Computed Debye temperature, shear modulus and volume per atom of crystals that contain gallium

This log entry collects the Debye temperature, shear modulus and volume per atom of 9 crystals that contain gallium, calculated at the r2SCAN level in VASP.

| crystal | elastic Debye temperature (K) | shear modulus (GPa) | volume per atom (Å³) |
|---|---|---|---|
| GaIn3H12 (R-3m) | 383.0 | 24 | 15.6 |
| GaAlAs2 (P3m1) | 371.0 | 45 | 22.8 |
| VGa (P4/mmm) | 442.7 | 74 | 13.7 |
| GaBP2 (P3m1) | 621.0 | 84 | 15.8 |
| CsGaCl3 (Fm-3m) | 194.7 | 11 | 29.0 |
| GaB3Sb4 (Amm2) | 392.5 | 64 | 20.7 |
| GaIn2P3 (P3m1) | 339.4 | 40 | 23.9 |
| GaInSb2 (R3m) | 227.6 | 26 | 32.1 |
| GaIn3N4 (Cm) | 424.9 | 65 | 14.5 |

Set side by side, volume per atom and Debye temperature mostly run against each other, a larger volume per atom going with a lower Debye temperature. Compared with GaIn3N4, GaBP2 has a larger volume per atom, 15.8 Å³ against 14.5 Å³, and nevertheless a higher Debye temperature, 621.0 K against 424.9 K. GaInSb2 has the largest volume per atom of the set, 32.1 Å³, while the smallest volume per atom is that of VGa, 13.7 Å³. Although GaIn3H12 and GaBP2 hardly differ in volume per atom (15.6 Å³ versus 15.8 Å³), their Debye temperature values, 383.0 K and 621.0 K, are clearly different.